## Calculated density, density of states near the Fermi level and volume per atom for crystals that contain carbon

The table lists the density, density of states near the Fermi level and volume per atom of 14 crystals that contain carbon, calculated with r2SCAN in VASP 6.6.1. Unlike the other columns, the mean atomic mass comes from the formula alone.

```
crystal	structure	density (g/cm³)	DOS within 0.2 eV of the Fermi level (states/eV per atom)	volume per atom (Å³)	mean atomic mass (u)
TiVC2	P4/mmm	5.355	0.416	9.522	31
NbW2CN2	Pm	12.368	0.319	11.202	83
HfWC2	P4/mmm	14.304	0.340	11.213	97
Hf3SiCN3	P4mm	11.153	0.234	11.494	77
Zr2Nb2CN3	P4mm	7.574	0.337	11.573	53
ZrNb3C2N2	Pm	7.558	0.530	11.589	53
Hf2CN	P-3m1	13.236	0.267	12.012	96
TiMoC	I-4m2	6.662	0.528	12.947	52
GaMo2C	P6_3/mmc	8.556	0.531	13.277	68
Ti4AlGeC2	P-6m2	4.808	0.374	13.602	39
HfNbMo2C2	P3m1	9.849	0.416	13.694	81
Nb2C	CdI2 type	7.761	0.326	14.109	66
MgHfInC	P-6m2	7.648	0.267	17.892	82
Nb5Ge2SnC2	R3m	6.935	0.723	18.019	75
```

Of all the entries, Nb5Ge2SnC2 has the largest volume per atom, at 18.019 Å³. The smallest volume per atom, 9.522 Å³, is found for TiVC2. No clear link between the density and the volume per atom appears in these data. To obtain density in g/cm³, divide the mean atomic mass (u) by the volume per atom (Å³) and multiply by 1.6605. A similar density does not mean a similar volume per atom. For ZrNb3C2N2 and MgHfInC the density is 7.558 g/cm³ and 7.648 g/cm³, but the volume per atom is 11.589 Å³ and 17.892 Å³.